Below are mean nearest-neighbour distance, band gap and density of 12 crystals of three elements. All values were calculated with r2SCAN+D3(BJ) in GPAW 26.7.0.

| crystal | mean nearest-neighbour distance (Å) | band gap (eV) | density (g/cm³) |
|---|---|---|---|
| Ti2CS2 (I4/mmm) | 2.2298 | 0.0 | 3.3 |
| TiSeS (P-3m1) | 2.4817 | 0.0 | 4.3 |
| ScTaS6 (Pm) | 2.2885 | 0.0 | 4.5 |
| Zr3TeSe5 (P3m1) | 2.7091 | 0.0 | 5.6 |
| SiGe2C (P-6m2) | 2.1125 | 0.0 | 3.5 |
| AlB7P8 (P-6m2) | 1.8834 | 0.3 | 2.1 |
| SnSeS (R3m) | 2.6720 | 0.4 | 5.3 |
| In2TeSe (P-6m2) | 2.7325 | 0.4 | 5.6 |
| Ga4AsP3 (P-4m2) | 2.3767 | 1.8 | 4.4 |
| Al6AsP5 (P-4m2) | 2.3736 | 1.8 | 2.6 |
| LiCuBr2 (P-4m2) | 2.4918 | 2.2 | 4.3 |
| ScAlCl6 (R3) | 2.3487 | 4.2 | 2.5 |

The mean nearest-neighbour distance of In2TeSe, 2.7325 Å, is the largest in the table. That of AlB7P8, 1.8834 Å, is the smallest. A higher density generally goes with a larger mean nearest-neighbour distance here, though not in every case. Compare SiGe2C and ScAlCl6. SiGe2C has a higher density (3.5 g/cm³ vs 2.5 g/cm³), but its mean nearest-neighbour distance is smaller: 2.1125 Å vs 2.3487 Å.